# Films that contain silicon: work function and mean nearest-neighbour distance

The table gives work function and mean nearest-neighbour distance for 7 films that contain silicon, calculated with PBEsol in VASP.

| crystal | crystal structure | film | work function (eV) | mean nearest-neighbour distance (Å) |
|---|---|---|---|---|
| SrSi2(100) | I4_1/amd | 4.4 Å | 2.91 | 2.555 |
| ZrHfSi4(110) | – | 7 Å, Hf at the surface | 3.30 | 2.513 |
| HfTiSi2(100) | Pmn2_1 | 7.4 Å | 3.84 | 2.479 |
| NbIrSi(001) | Pnma | 3.6 Å | 4.25 | 2.438 |
| IrSi(100) | Pnma | 11.1 Å | 5.04 | 2.387 |
| NiPt2RuSi4(110) | – | 9 Å, Ru at the surface | 5.06 | 2.355 |
| PtIrSi2(010) | P2_1/m | 3.5 Å | 4.71 | 2.350 |

The work function is largest for NiPt2RuSi4(110) and smallest for SrSi2(100). Crystals with a larger work function mostly have a smaller mean nearest-neighbour distance. IrSi(100) and PtIrSi2(010) go against this tendency. The work function of IrSi(100) is 5.04 eV and that of PtIrSi2(010) is 4.71 eV, but the mean nearest-neighbour distance of IrSi(100), 2.387 Å, is larger than that of PtIrSi2(010), 2.350 Å. For the 3 crystals that contain iridium, the work function averages 4.67 eV. The remaining crystals average 3.78 eV.